The table below lists the surface energy, work function, mean nearest-neighbour distance and band gap of 14 films that contain lead, which I calculated with PBEsol in VASP.

| crystal | crystal structure | film | surface energy (J/m²) | work function (eV) | mean nearest-neighbour distance (Å) | band gap (eV) |
|---|---|---|---|---|---|---|
| InPb(010) | C2/m | 10.3 Å | 0.5 | 3.89 | 3.2517 | 0.000 |
| PbBi(010) | P2_1/m | 17.9 Å | 0.4 | 3.94 | 3.2334 | 0.000 |
| MgPb(100) | Pmma | 16.0 Å | 0.4 | 3.82 | 3.1874 | 0.000 |
| Mg5Pb(10-10) | P-62m | 9.6 Å | 0.8 | 3.52 | 3.0986 | 0.000 |
| Mg2Pb(10-10) | CdI2 type | 14.7 Å | 0.6 | 3.75 | 3.0762 | 0.000 |
| LiPb(110) | CsCl type | 7.4 Å | 0.5 | 3.94 | 3.0350 | 0.000 |
| Pb2TeS(11-20) | R-3m | 6.5 Å | 0.5 | 4.42 | 2.9418 | 0.000 |
| SnPb4Se5(100) | I4/mmm | 6.4 Å | 0.6 | 4.07 | 2.8461 | 0.000 |
| RhPb(110) | CsCl type | 11.7 Å | 0.5 | 4.23 | 2.7942 | 0.000 |
| PdPb2(101) | I4/mcm | 4.4 Å | 0.6 | 4.14 | 2.7851 | 0.000 |
| RhPb2(101) | I4/mcm | 6.6 Å | 0.7 | 4.04 | 2.7443 | 0.000 |
| GePb2C(11-20) | R3m | 8.2 Å | 1.0 | 4.02 | 2.2636 | 0.000 |
| ZnPbPN(11-20) | P3m1 | 5.7 Å | 0.7 | 5.26 | 2.1045 | 0.000 |
| GePbC(11-20) | P-3m1 | 3.9 Å | 0.8 | 4.45 | 1.9764 | 0.000 |

The mean nearest-neighbour distance ranges from 1.9764 Å for GePbC(11-20) up to 3.2517 Å for InPb(010). If I compare two crystals from the table, the one with the larger work function more often than not has the smaller mean nearest-neighbour distance. Compare Pb2TeS(11-20) and GePb2C(11-20). The work function is 4.42 eV for Pb2TeS(11-20) and 4.02 eV for GePb2C(11-20), the mean nearest-neighbour distance 2.9418 Å and 2.2636 Å. Here the crystal with the larger work function has the larger mean nearest-neighbour distance, contrary to the trend. SnPb4Se5(100) and GePb2C(11-20) have nearly the same work function (4.07 eV and 4.02 eV), but their mean nearest-neighbour distance differs clearly: 2.8461 Å against 2.2636 Å.